This table holds the band gap and electron affinity that I calculated for 9 films that contain lead. The calculations were done with HSE03 in VASP 6.6.1. All structures used here had first been relaxed with PBE.

| crystal | crystal structure | film | band gap (eV) | electron affinity (eV) |
|---|---|---|---|---|
| GePbSe2(110) | P4/mmm | 6.0 Å | 1.40 | 3.3 |
| SnPb2TeS2(11-20) | P3m1 | 6.5 Å | 0.76 | 3.8 |
| SnPbSeS(11-20) | R3m | 6.4 Å | 0.69 | 3.9 |
| Pb2SeS(11-20) | R-3m | 8.6 Å | 1.74 | 3.3 |
| Mg4SnPb(110) | – | 10 Å, Sn at the surface | 0.25 | 3.4 |
| Pb5TeS4(11-20) | R-3m | 8.6 Å | 1.71 | 3.3 |
| Pb3TeSe2(100) | Immm | 6.4 Å | 1.57 | 3.2 |
| Pb3Te2S(10-10) | P-3m1 | 15.6 Å | 0.86 | 4.0 |
| SnPbSe2(11-20) | R-3m | 8.7 Å | 1.24 | 3.6 |

I find the largest electron affinity for Pb3Te2S(10-10) (4.0 eV) and the smallest for Pb3TeSe2(100) (3.2 eV). On the whole, a larger electron affinity goes with a smaller band gap in this table. This does not hold for Pb3Te2S(10-10) and Mg4SnPb(110). Although Pb3Te2S(10-10) has the larger electron affinity (4.0 eV against 3.4 eV), its band gap of 0.86 eV is larger than that of Mg4SnPb(110), 0.25 eV.